We have now calculated the volume per atom and density for 10 crystals of space group Amm2, using PET-OMat-S in UPET, and the results are collected in the table. The mean atomic mass is not a calculated result. It follows directly from the formula.

```
crystal      volume per atom (Å³)  density (g/cm³)  mean atomic mass (u)
Ta6ZnBeGa2                  16.14             13.4                   130
Y2GaRe4GeC2                 16.30             11.1                   109
Fe5NiGeSn                   12.92              8.5                    66
TaW2O8                      12.20              8.4                    62
NbAlCo                      14.18              7.0                    60
SnTeO5                      14.55              5.3                    47
AlIn3As2P2                  26.40              4.6                    73
SnPN3                       14.06              4.5                    38
B4AsP2N                     10.85              3.7                    24
CsBC7                       14.97              2.8                    25
```

The density ranges from 2.8 g/cm³ for CsBC7 up to 13.4 g/cm³ for Ta6ZnBeGa2. As a rough rule here, the higher the density, the higher the mean atomic mass. A case that breaks the pattern is TaW2O8 next to AlIn3As2P2. Its density is higher, 8.4 g/cm³ compared with 4.6 g/cm³, and still its mean atomic mass is lower, 62 u compared with 73 u. Why is AlIn3As2P2 less dense than TaW2O8 when its atoms are heavier? They are spread out more, at 26.40 Å³ per atom compared with 12.20 Å³. Density is mean atomic mass over volume per atom, so the larger volume settles it. For the 3 crystals that contain phosphorus, the density comes to 4.3 g/cm³ on average, against 8.1 g/cm³ for the remaining ones.